For 13 films that contain nickel, the work function and surface energy were computed at the PBEsol level with Quantum ESPRESSO. The results are collected in the table.

| crystal | crystal structure | film | work function (eV) | surface energy (J/m²) |
|---|---|---|---|---|
| TaNi2(001) | I4/mmm | 7.8 Å | 5.141 | 2.80 |
| NiS(11-20) | NiAs type | 3.4 Å | 4.966 | 0.29 |
| NiRuSiGe(001) | P2_1 | 4.7 Å | 4.888 | 1.85 |
| NiPdGe(100) | Pmn2_1 | 7.8 Å | 4.872 | 1.51 |
| CoNi(110) | P4/mmm | 6.9 Å | 4.847 | 2.79 |
| Co2NiCu(100) | I4/mmm | 6.9 Å | 4.802 | 2.52 |
| FeNi(110) | P4/mmm | 14.0 Å | 4.732 | 2.78 |
| NiAg3(110) | P4/mmm | 6.0 Å | 4.624 | 1.33 |
| NiGe(110) | Pnma | 5.8 Å | 4.560 | 1.75 |
| NiRuGe2(100) | P2_1 | 4.7 Å | 4.553 | 1.64 |
| NiRuSi2(100) | P2_1 | 13.7 Å | 4.461 | 2.81 |
| TiNiSi2(001) | Pmmn | 4.8 Å | 3.960 | 1.26 |
| YNi(001) | Pnma | 10.8 Å | 3.168 | 1.45 |

The highest surface energy in the table is found for NiRuSi2(100) (2.81 J/m²), the lowest for NiS(11-20) (0.29 J/m²). No systematic connection is found between the surface energy and the work function of the crystals listed.